The effective hole mass, band gap, effective electron mass and volume per atom of crystals that contain sulfur from calculation

I calculated the effective hole mass, band gap, effective electron mass and volume per atom of 10 crystals that contain sulfur with vdW-DF-C09, using SIESTA, and collect the results in the table below.

\begin{tabular}{lrrrrr}
\hline
crystal & structure & hole mass (mₑ) & band gap (eV) & electron mass (mₑ) & volume per atom (Å³) \\
\hline
Ge2Sb2Te4S & R3m & 0.6 & 0.316 & 0.2 & 29.02 \\
Bi4Se3S3 & P2/m & 0.2 & 0.299 & 0.1 & 27.37 \\
Ge2As2Te4S & R3m & 0.2 & 0.308 & 0.2 & 26.82 \\
Bi4Se3SCl4 & Pm & 1.7 & 1.563 & 0.3 & 26.65 \\
BiSeS & C2/m & 0.5 & 0.590 & 0.2 & 25.24 \\
BiSCl & Pnma & 0.6 & 1.606 & 1.0 & 24.88 \\
InSb3S6 & R3m & 0.4 & 0.310 & 0.2 & 23.35 \\
Ga2Cu2SeS3 & C2 & 0.3 & 0.752 & 0.1 & 19.48 \\
MoSeS & P-6m2 & 0.8 & 0.699 & 0.7 & 18.79 \\
WS2 & R3m & 0.6 & 0.866 & 0.5 & 17.41 \\
\hline
\end{tabular}

Crystals with a larger effective hole mass tend to have a larger effective electron mass as well, although the trend is not strict. An exception is Bi4Se3SCl4: its effective hole mass of 1.7 mₑ is larger than that of BiSCl (0.6 mₑ), but its effective electron mass is smaller, 0.3 mₑ compared with 1.0 mₑ.